## Crystals of space group P4mm that contain oxygen: band gaps

Below are calculated values of band gaps for 6 crystals of space group P4mm that contain oxygen. The calculations used LDA in CP2K 2026.2. Before these calculations, each structure had been relaxed with r2SCAN+D3(BJ). Mean atomic masses are taken from the formulas.

```
crystal,mean atomic mass (u),band gap (eV)
ZnCdSnO3,57.4,0.00
Cu2Bi2SeSO2,86.0,0.23
MgGeO3,29.0,1.34
CdCuSnO3,57.1,0.00
MgSn5O6,59.5,0.47
MgCdSnO3,50.6,0.00
```

These data show no clear trend of mean atomic mass with band gap. Split the table into the 3 crystals that contain cadmium and the rest. The mean band gap is 0.00 eV for the first group and 0.68 eV for the second.